### Table of crystals of three elements with computed band gaps

For 11 crystals of three elements, we calculated band gaps with G0W0@HSE06 as implemented in VASP, and the results are collected below. The structures used here had already been relaxed with r2SCAN. The mean atomic mass simply comes from the formula and is not an output of the calculations.

| crystal | band gap (eV) | mean atomic mass (u) |
|---|---|---|
| Mg8Si3Ge (Pm-3m) | 0.51 | 29 |
| AlAuSe2 (I-42d) | 1.38 | 95 |
| MgSn2O3 (P3m1) | 2.49 | 52 |
| KIrS2 (P-3m1) | 2.57 | 74 |
| TeSeO6 (R-3) | 3.27 | 38 |
| Si2PN3 (P2_1) | 3.34 | 22 |
| NbInO4 (P2/c) | 5.23 | 45 |
| LaAlO3 (R-3c) | 5.69 | 43 |
| CaMoO4 (I4_1/a) | 5.90 | 33 |
| MgTiO3 (R3c) | 5.95 | 24 |
| YTaO4 (C2/c) | 6.34 | 56 |

For these crystals, the mean atomic mass does not follow the band gap in any consistent way. Looking at the band gap, YTaO4 sits at the top with 6.34 eV, while Mg8Si3Ge is at the bottom with 0.51 eV.